# Data brief on crystals of space group Pm-3: volume per atom and formation energy

For 6 crystals of space group Pm-3, I give the volume per atom and formation energy below. These are calculated values, obtained with PBE as implemented in CP2K. The mean atomic mass needs no calculation. It is fixed by the formula.

| crystal | volume per atom (Å³) | formation energy (eV/atom) | mean atomic mass (u) |
|---|---|---|---|
| Ta6GeSn | 18.127 | -0.025 | 160 |
| NaLuPd6O8 | 12.303 | -1.055 | 60 |
| NaScPd6O8 | 12.104 | -1.022 | 52 |
| Nb6AlIn | 18.212 | -0.076 | 87 |
| SrCaPt6O8 | 12.891 | -1.035 | 89 |
| Nb6SiPb | 18.106 | -0.070 | 99 |

Of all entries, Nb6AlIn shows the largest volume per atom, 18.212 Å³. At the other end is NaScPd6O8, with 12.104 Å³. I see a tendency for a higher mean atomic mass to go with a larger volume per atom. It is not without exceptions.

I note an exception in Nb6SiPb and Nb6AlIn. The mean atomic mass is 99 u for Nb6SiPb and 87 u for Nb6AlIn, and the volume per atom is 18.106 Å³ and 18.212 Å³, so the volume per atom of Nb6SiPb is smaller. The 3 crystals that contain oxygen have a mean volume per atom of 12.433 Å³. The others average 18.148 Å³.